Computed effective electron mass and band gap across crystals that contain selenium

Each of the 7 crystals that contain selenium in the table was calculated with GLLB-SC in GPAW, and the columns give the resulting effective electron mass and band gap. The crystal structures were relaxed beforehand with a different method, PBE.

```
crystal	structure	electron mass (mₑ)	band gap (eV)
CdSnTeSe	Pmm2	0.306	0.4
MgHg3Sn2Se8	C2	0.107	1.1
ZnCd3Se4	Cm	0.098	1.4
BiSbSe3	Cc	0.298	1.5
Zn6Te4SeS	C222	0.108	1.7
Zn4TeSe2S	Ama2	0.128	2.0
MgBeSe2	P6_3mc	0.237	4.5
```

The data give no sign of a clear connection between band gap and effective electron mass.